**Crystals that contain silver: calculated mean nearest-neighbour distance and formation energy**

We calculated the mean nearest-neighbour distance and formation energy of 7 crystals that contain silver with SevenNet-l3i5 in SevenNet 0.13.0. The results are collected in the table. The mean atomic mass is derived from the composition and does not depend on the calculations.

```
crystal                mean atomic mass (u)  mean nearest-neighbour distance (Å)  formation energy (eV/atom)
LiAgBi2O6 (R3)                        62.88                               2.1736                      -0.889
Ag4Sb4Se7S (R3m)                      93.96                               2.8327                      -0.182
LaTa2AgO7 (I-4m2)                     65.52                               2.0549                      -2.651
RbAgSe (half-Heusler)                 90.77                               3.1407                      -0.393
Ag2Sn2C3 (R3m)                        69.88                               2.1892                       1.112
Cu5AgSn2 (Pmm2)                       82.88                               2.6723                       0.016
Mg4Ag3Au (Im-3m)                      77.22                               2.8832                      -0.328
```

The mean nearest-neighbour distance and the mean atomic mass tend to rise together: a larger mean nearest-neighbour distance usually comes with a higher mean atomic mass. LiAgBi2O6 and LaTa2AgO7 run against this tendency. The mean nearest-neighbour distance is 2.1736 Å for LiAgBi2O6 and 2.0549 Å for LaTa2AgO7, but the mean atomic mass of LiAgBi2O6, 62.88 u, is lower than that of LaTa2AgO7, 65.52 u.